Films with (10-11) faces: surface energy and mean nearest-neighbour distance

Listed below are 7 films with (10-11) faces with their surface energy and mean nearest-neighbour distance, all calculated in GPAW 26.7.0 with PBEsol.

| crystal | crystal structure | film | surface energy (J/m²) | mean nearest-neighbour distance (Å) |
|---|---|---|---|---|
| TiO2(10-11) | P6_222 | 7.8 Å | 0.27 | 1.809 |
| As3P(10-11) | R-3m | 21.7 Å | 0.39 | 2.407 |
| GeP3(10-11) | R-3m | 5.1 Å | 0.49 | 2.268 |
| BaGe3(10-11) | P6_3/mmc | 11.5 Å | 0.49 | 2.801 |
| Y2TeO6(10-11) | R-3 | 9.8 Å | 0.77 | 1.967 |
| AlCoO3(10-11) | R-3 | 7.9 Å | 2.65 | 1.816 |
| Re(10-11) | hcp | 10.5 Å | 3.73 | 2.649 |

Of the crystals listed, Re(10-11) has the highest surface energy, at 3.73 J/m², and TiO2(10-11) the lowest, at 0.27 J/m². The surface energy does not follow the mean nearest-neighbour distance in any clear way here.